The table below gives the elastic constant C33 and shear modulus for 7 crystals of four elements, all of them calculated with SevenNet-l3i5 in SevenNet.

| crystal | structure | C33 (GPa) | shear modulus (GPa) |
|---|---|---|---|
| Mg2Cu2SeS3 | P3m1 | 98.2 | 15.56 |
| CsLaIrO4 | I4mm | 260.9 | 25.64 |
| TiFe2BiO6 | R3 | 155.5 | 30.99 |
| Mg3Zn2CdO6 | P3m1 | 161.6 | 36.03 |
| Sr2RuPbO6 | P4/mmm | 219.0 | 55.74 |
| BaCaZr2O6 | P4/mmm | 306.1 | 71.18 |
| Ta3V3C2N | P3 | 342.6 | 83.16 |

- The shear modulus and the elastic constant C33 broadly go together in this table. A higher shear modulus usually comes with a higher elastic constant C33.
- The trend breaks down for Mg3Zn2CdO6 relative to CsLaIrO4. Its shear modulus is higher, at 36.03 GPa against 25.64 GPa, but its elastic constant C33 is lower, at 161.6 GPa against 260.9 GPa.
- The calculated shear modulus is lowest for Mg2Cu2SeS3, with 15.56 GPa, and highest for Ta3V3C2N, with 83.16 GPa.